Using GPAW at the PBE level, we obtain the density of states near the Fermi level and work function of 10 films that contain nitrogen, listed in the table. We take the crystal structures as relaxed with PBEsol and do not relax them again.

```
crystal         crystal structure                    film  DOS within 0.2 eV of the Fermi level (states/eV per atom)  work function (eV)
TiVCN(11-20)                  R3m                   5.9 Å                                                       0.60                3.89
NbN(11-20)                WC type                   8.8 Å                                                       0.55                4.06
Ti3Nb2N5(001)                Immm                  15.2 Å                                                       0.48                3.46
TaWN2(11-20)                 P3m1                   7.6 Å                                                       0.44                3.72
TaN(11-20)                WC type                  10.2 Å                                                       0.42                4.42
ZrN(10-10)                      –  11 Å, N at the surface                                                       0.41                3.95
Ga2AsN(110)                  C2/m                  10.2 Å                                                       0.38                4.36
Zr2HfN3(001)                 Immm                  14.4 Å                                                       0.36                2.75
HfTa2N3(10-10)                  –  8 Å, Hf at the surface                                                       0.34                3.76
MgGaN(100)                 P4/nmm                   6.3 Å                                                       0.17                3.61
```

The work function does not follow the density of states near the Fermi level in any clear way across these crystals. The largest value of the work function belongs to TaN(11-20) (4.42 eV) and the smallest to Zr2HfN3(001) (2.75 eV).